# Net spin moments per atom of crystals that contain manganese

The table below lists the net spin moments per atom of 11 crystals that contain manganese, calculated with LDA in Quantum ESPRESSO. All structures used here had first been relaxed with PBEsol. The mean atomic mass is taken from the formula of each crystal, not from the calculations.

| crystal | structure | mean atomic mass (u) | net moment per atom (μB) |
|---|---|---|---|
| MnFeNi9Pd | P4mm | 62.12 | 0.939 |
| MnO2 | Pnma | 28.98 | 0.000 |
| MnFe2 | Fmmm | 55.54 | 1.621 |
| MnFe | Cmme | 55.39 | 1.377 |
| LaMnAg2 | P4/mmm | 102.40 | 1.024 |
| MnCoPd | I4mm | 73.43 | 0.000 |
| MnCuSb | I-4m2 | 80.08 | 0.000 |
| Mn3Al6CoCu2 | P4/mmm | 42.73 | 0.495 |
| MnFe2Ni5Pd4 | Pmm2 | 73.81 | 0.412 |
| MnNi2Pt | R-3m | 91.85 | 0.620 |
| MnCo2Si | Heusler | 50.22 | 1.249 |

For the crystals listed, the net spin moment per atom and the mean atomic mass appear to be unrelated in any clear way. Averaged over the 4 crystals that contain iron, the net spin moment per atom is 1.087 μB, compared with 0.484 μB for the rest.